The table lists the calculated distance to the site's neighbours and change in volume per atom of 10 point defects in crystals that contain ruthenium, obtained with PET-OMat-S in UPET 0.3.1.

```
crystal	crystal structure	defect	mean distance to neighbours (Å)	change in volume (%)
Al2NiRu	P4mm	8.33% Sn	2.797	2.33
Al6Cu3IrRu4	Amm2	16.7% Ga	2.796	0.44
RuMo	WC type	W-doped, cell of 36 atoms	2.756	0.14
Cu2Ru3Mo	P-6m2	8.33% Au	2.736	1.13
AlRu	CsCl type	6.25% As	2.728	0.87
AlCuRu2	Pmn2_1	25% Ge	2.678	0.35
RuSi	P2_13	25% Fe	2.662	-3.82
LaRuSi	P4/nmm	Ni-doped, cell of 24 atoms	2.430	-1.11
RuReB4	P-6m2	Cu-doped, cell of 24 atoms	2.227	-0.07
Ba2LaRuO6	P-1	Mn-doped, cell of 40 atoms	1.965	-0.97
```

Al2NiRu with 8.33% Sn has the largest change in volume per atom in the table (2.33 %), and RuSi with 25% Fe has the smallest change in volume per atom (-3.82 %). The crystals with a larger distance to the site's neighbours mostly also have a larger change in volume per atom. Compared with Cu2Ru3Mo with 8.33% Au, Al6Cu3IrRu4 with 16.7% Ga has the larger distance to the site's neighbours (2.796 Å against 2.736 Å), yet its change in volume per atom is smaller, at 0.44 % against 1.13 %. AlCuRu2 with 25% Ge and RuSi with 25% Fe have nearly the same distance to the site's neighbours (2.678 Å and 2.662 Å) but clearly different values of change in volume per atom (0.35 % and -3.82 %).